Results for crystals of two elements: net spin moment per atom and density

Using the unnamed code and PBE, we obtained the net spin moment per atom and density of 7 crystals of two elements, listed in the table that follows.

<table>
<tr><th>crystal</th><th>structure</th><th>net moment per atom (μB)</th><th>density (g/cm³)</th></tr>
<tr><td>Fe3Ge</td><td>Cu3Au type</td><td>1.6</td><td>8.3</td></tr>
<tr><td>FePb</td><td>P2_13</td><td>1.2</td><td>11.1</td></tr>
<tr><td>MnRu3</td><td>Cmmm</td><td>1.0</td><td>10.7</td></tr>
<tr><td>FePt3</td><td>Pmmm</td><td>1.0</td><td>17.8</td></tr>
<tr><td>MnSn2</td><td>Fddd</td><td>0.7</td><td>8.1</td></tr>
<tr><td>CrSn2</td><td>Fddd</td><td>0.4</td><td>8.1</td></tr>
<tr><td>MnSe</td><td>rock salt</td><td>0.0</td><td>5.7</td></tr>
</table>

Crystals with a higher density mostly show a larger net spin moment per atom too, although not every pair need follow this. FePt3 and Fe3Ge run against this pattern. FePt3 has the higher density (17.8 g/cm³ vs. 8.3 g/cm³), and still its net spin moment per atom, 1.0 μB, is smaller than the 1.6 μB found for Fe3Ge. The mean net spin moment per atom is 1.3 μB among the 3 entries that contain iron and 0.5 μB among those that do not. Fe3Ge has the largest net spin moment per atom in the table, at 1.6 μB, and MnSe has the smallest net spin moment per atom, at 0.0 μB.